Listed here are 9 lithium interstitials with their maximum shift of a host atom and defect formation energy. These are calculated values, obtained with MACE-MPA-0 in MACE 0.3.16, not measurements.

| crystal | crystal structure | defect | max. shift of a host atom (Å) | defect formation energy (eV) |
|---|---|---|---|---|
| HfSnO4 | Cmmm | Li interstitial, cell of 25 atoms | 0.1 | −0.995 |
| LiTaO3 | R3c | Li interstitial, cell of 41 atoms | 0.5 | −0.494 |
| CaIn2As2 | P6_3/mmc | Li interstitial, cell of 31 atoms | 0.1 | −0.424 |
| CdO | rock salt | Li interstitial, cell of 33 atoms | 0.3 | −0.263 |
| Si2Ge | P3m1 | Li interstitial, cell of 25 atoms | 0.1 | 0.152 |
| SrTiO3 | P4mm | Li interstitial, cell of 41 atoms | 0.4 | 0.500 |
| Y2O3 | R-3c | Li interstitial, cell of 31 atoms | 0.3 | 0.580 |
| ZrHfO4 | P-4m2 | Li interstitial, cell of 25 atoms | 0.2 | 0.836 |
| AlN | P6_3/mmc | Li interstitial, cell of 33 atoms | 0.1 | 1.236 |

The highest defect formation energy in the table belongs to the Li interstitial in AlN (1.236 eV). The lowest defect formation energy belongs to the Li interstitial in HfSnO4 (−0.995 eV). The defect formation energy does not follow the maximum shift of a host atom in any clear way across the crystals listed. All defects considered here carry no charge. Their energies refer to atoms exchanged with the pure elements.